The 10 point defects in crystals that contain tungsten in the table below were calculated with PBE+D3(BJ) in VASP, and for each we give the change in volume per atom and distance to the site's neighbours.

```
crystal    crystal structure                      defect  change in volume (%)  mean distance to neighbours (Å)
W4SeS7                    Pm                     14.3% P                 −1.40                            2.423
W3MoSe8                 Pmm2  Bi-doped, cell of 24 atoms                  2.16                            2.872
WMoSeS3                 P3m1                     16.7% P                 −0.69                            2.428
Ti2WMoS8                P3m1  As-doped, cell of 36 atoms                 −0.22                            2.553
WSe2                P6_3/mmc  Sb-doped, cell of 24 atoms                  4.26                            2.680
WMoTe2S2                P3m1                     12.5% P                 −0.66                            2.416
TaWMo2Se8               P3m1  Br-doped, cell of 36 atoms                  0.09                            2.638
VWSe2S2                P-6m2  As-doped, cell of 24 atoms                 −0.37                            2.552
VWTe2S2                P-6m2  In-doped, cell of 24 atoms                  3.83                            2.867
NbW2MoS8               P-6m2  As-doped, cell of 36 atoms                  0.05                            2.552
```

Broadly, where the change in volume per atom is larger, the distance to the site's neighbours is larger too. Sb-doped WSe2 and Bi-doped W3MoSe8 run against this pattern. Sb-doped WSe2 has the larger change in volume per atom (4.26 % vs. 2.16 %), and still its distance to the site's neighbours, 2.680 Å, is smaller than the 2.872 Å found for Bi-doped W3MoSe8.